I computed formation energy, density and band gap for 9 crystals that contain zirconium with r2SCAN+D3(BJ), using GPAW 26.7.0. The results are in the table.

```
crystal           formation energy (eV/atom)  density (g/cm³)  band gap (eV)
ZrWSeS3 (P3m1)                        -1.179              6.0            0.0
Zr2PtS6 (P-31m)                       -1.340              4.8            1.4
ZrTaSe4 (P-3m1)                       -1.217              6.9            0.0
ZrHfTeSe3 (P3m1)                      -1.428              6.6            0.0
ZrTeS2 (Pm)                           -1.222              4.9            0.0
ZrSe2 (fluorite)                      -1.244              5.9            0.0
ZrTi2S6 (P-3m1)                       -1.664              3.5            0.4
ZrCl4 (P2/c)                          -2.159              2.9            4.0
ZrSnS4 (P3m1)                         -1.249              4.1            1.3
```

Where the density is higher, the band gap is mostly smaller. One exception: Zr2PtS6 has a higher density than ZrTi2S6, 4.8 g/cm³ against 3.5 g/cm³, but its band gap is larger, 1.4 eV against 0.4 eV. 4 crystals contain selenium. Their density averages 6.3 g/cm³, against 4.0 g/cm³ for the remaining ones.